Table of substitution energy and density of states near the Fermi level for tin-doped crystals

For 21 tin-doped crystals, the substitution energy and density of states near the Fermi level listed here were obtained from calculations with r2SCAN, carried out in VASP.

| crystal | crystal structure | defect | substitution energy (eV) | DOS within 0.4 eV of the Fermi level (states/eV per atom) |
|---|---|---|---|---|
| Cu3AsS4 | I-42m | Sn-doped, cell of 32 atoms | -1.1 | 0.31 |
| Zr5Pb3 | P6_3/mcm | Sn-doped, cell of 32 atoms | -0.7 | 0.64 |
| In2Pt8As | P4/mmm | Sn-doped, cell of 44 atoms | 0.2 | 0.41 |
| MgCuSi | P-62m | Sn-doped, cell of 27 atoms | 0.2 | 0.37 |
| LiBi | P4/mmm | Sn-doped, cell of 32 atoms | 0.2 | 0.33 |
| TiNbAlC | P-6m2 | Sn-doped, cell of 32 atoms | 0.4 | 0.36 |
| GaAg2 | P-62m | Sn-doped, cell of 27 atoms | 0.5 | 0.31 |
| GaCuS2 | R-3m | Sn-doped, cell of 28 atoms | 0.5 | 0.29 |
| YSi3 | I4/mmm | Sn-doped, cell of 32 atoms | 0.6 | 0.34 |
| Mg4Ag3Au | Im-3m | Sn-doped, cell of 32 atoms | 0.6 | 0.28 |
| MnAl12 | Im-3 | Sn-doped, cell of 26 atoms | 0.9 | 0.28 |
| In2SbP | R3m | Sn-doped, cell of 28 atoms | 0.9 | 0.14 |
| Rh2As | antifluorite | Sn-doped, cell of 24 atoms | 1.2 | 0.42 |
| Hf3Si2 | P4/mbm | Sn-doped, cell of 30 atoms | 1.6 | 0.62 |
| ZrCuSiAs | P4/nmm | Sn-doped, cell of 32 atoms | 1.7 | 0.20 |
| AlPt2 | Pnma | Sn-doped, cell of 24 atoms | 1.9 | 0.34 |
| TiPt3 | Cu3Au type | Sn-doped, cell of 32 atoms | 2.1 | 0.88 |
| MgB2 | P6/mmm | Sn-doped, cell of 72 atoms | 2.5 | 0.21 |
| Ti5Se4 | I4/m | Sn-doped, cell of 27 atoms | 3.2 | 0.65 |
| TiH2 | fluorite | Sn-doped, cell of 48 atoms | 5.0 | 0.46 |
| Zr2Hf2CN3 | R-3m | Sn-doped, cell of 32 atoms | 6.6 | 0.27 |

For the crystals listed, knowledge of the substitution energy gives little indication of the density of states near the Fermi level. The defects are neutral, and their energies refer to atoms exchanged with the pure elements.